Here are 8 crystals that contain vanadium. Their volume per atom and density were calculated with MACE-MPA-0 in MACE.

```
crystal       structure  volume per atom (Å³)  density (g/cm³)
VF2              rutile                13.024              3.8
VGaP              P-62m                14.226              5.9
TaVO4              Cmmm                11.550              7.1
Sc2TaVAl2As2         Pm                17.266              6.3
BaSrZrVO6         F-43m                13.688              5.6
LaVO3              R-3c                12.503              6.3
VMnB2O6             R-3                 9.792              3.8
La2VFeO6         P4/mmm                12.396              6.4
```

The volume per atom ranges from 9.792 Å³ for VMnB2O6 to 17.266 Å³ for Sc2TaVAl2As2. Sorting by the density does not sort the volume per atom in any clear way. The density follows from mean atomic mass over volume per atom. Taking the mass in u and the volume in Å³, a factor of 1.6605 converts to g/cm³. Similar density does not mean similar volume per atom: Sc2TaVAl2As2 and La2VFeO6 have 6.3 g/cm³ and 6.4 g/cm³, but 17.266 Å³ and 12.396 Å³. Some of these crystals exist only on paper, and calculations of this kind can't show which of them can be made.